Each row of the table is one of 12 crystals of space group P-4m2. The columns give the maximum atomic spin moment and density of states near the Fermi level. All entries were obtained with LDA in VASP.

\begin{tabular}{lrr}
\hline
crystal & max. spin moment of an atom (μB) & DOS within 0.2 eV of the Fermi level (states/eV per atom) \\
\hline
RbInCuN2 & 0.324 & 0.534 \\
HfVO4 & 0.997 & 0.326 \\
La2CoAuSb4 & 1.273 & 0.716 \\
FeNi3Pt4 & 2.800 & 1.349 \\
RbYCuN2 & 0.079 & 0.716 \\
TiTaO4 & 0.602 & 0.770 \\
CoNi3PdPt3 & 1.764 & 1.358 \\
TiNbO4 & 0.411 & 0.788 \\
Ga2FeMoGe2 & 1.457 & 0.784 \\
FeCoNi3Pt3 & 2.795 & 1.379 \\
Co3Ni3Pt2 & 1.585 & 1.323 \\
MnCoNi3Pd3 & 2.926 & 1.549 \\
\hline
\end{tabular}

Where the density of states near the Fermi level is higher, the maximum atomic spin moment is mostly larger too. An exception appears with TiNbO4 and La2CoAuSb4. With 0.788 states/eV per atom, TiNbO4 has the higher density of states near the Fermi level, while La2CoAuSb4 has 0.716 states/eV per atom. The maximum atomic spin moment of TiNbO4, 0.411 μB, is smaller than the 1.273 μB of La2CoAuSb4.